**Table of formation energy, density and mean nearest-neighbour distance for crystals that contain cadmium**

The table lists the formation energy, density and mean nearest-neighbour distance of 9 crystals that contain cadmium, calculated with PET-OMat-S in UPET 0.3.1.

| crystal | structure | formation energy (eV/atom) | density (g/cm³) | mean nearest-neighbour distance (Å) |
|---|---|---|---|---|
| Cd3BiSbAs2 | P-6m2 | 0.16 | 5.52 | 2.741 |
| CdHg5Se6 | C2 | -0.23 | 7.68 | 2.547 |
| Cd2PCl | R-3m | -0.40 | 5.21 | 2.771 |
| Cd3Te2S | Cm | -0.49 | 5.29 | 2.694 |
| Cd3PbS4 | Amm2 | -0.54 | 4.90 | 2.607 |
| MgCd5Te4Se2 | P3m1 | -0.57 | 5.13 | 2.774 |
| MgCdTe2 | I-42d | -0.67 | 4.59 | 2.832 |
| Be4CdSe5 | I-4m2 | -0.72 | 4.63 | 2.297 |
| MgSc4CdS8 | F-43m | -1.68 | 3.05 | 2.530 |

In most cases, the higher the density, the higher the formation energy. CdHg5Se6 runs against this trend: its density is higher than that of Cd3BiSbAs2 (7.68 g/cm³ against 5.52 g/cm³), yet its formation energy is lower (-0.23 eV/atom against 0.16 eV/atom).

Values of formation energy range from -1.68 eV/atom for MgSc4CdS8 to 0.16 eV/atom for Cd3BiSbAs2. For the 3 crystals that contain magnesium, the mean formation energy comes to -0.97 eV/atom. The other crystals average -0.37 eV/atom.